Results for crystals of space group Cmc2_1 that contain oxygen: volume per atom and minimum direct gap

For 8 crystals of space group Cmc2_1 that contain oxygen, the volume per atom and minimum direct gap were computed with SIESTA 5.4.2 using vdW-DF-cx. The values are collected in the table below. As for the mean atomic mass, it follows from the formula alone and is not a product of the calculations.

```
crystal  volume per atom (Å³)  mean atomic mass (u)  minimum direct gap (eV)
ScHO2                   10.28                 19.49                     4.49
MgGeO2                  12.15                 32.23                     2.31
ZnGeO2                  11.67                 42.50                     2.03
GeSnO2                  15.97                 55.83                     1.80
Cs2PbO3                 22.43                 86.84                     1.42
Rb2PbO3                 20.56                 71.02                     1.24
K2PbO3                  18.73                 55.57                     1.19
Na2NiO2                 12.01                 27.33                     1.03
```

At the upper end of the volume per atom values stands Cs2PbO3 with 22.43 Å³. The lower end is held by ScHO2, with 10.28 Å³. Broadly speaking, mean atomic mass and volume per atom move together: the crystals whose mean atomic mass is higher mostly show a larger volume per atom. Counter to this trend, the mean atomic mass of ZnGeO2 (42.50 u) is higher than that of MgGeO2 (32.23 u), and yet the volume per atom of ZnGeO2 (11.67 Å³) is smaller than that of MgGeO2 (12.15 Å³). In the series K2PbO3 18.73 Å³, Rb2PbO3 20.56 Å³, Cs2PbO3 22.43 Å³, one element is replaced at each step by the next member down its group, and the volume per atom rises each time.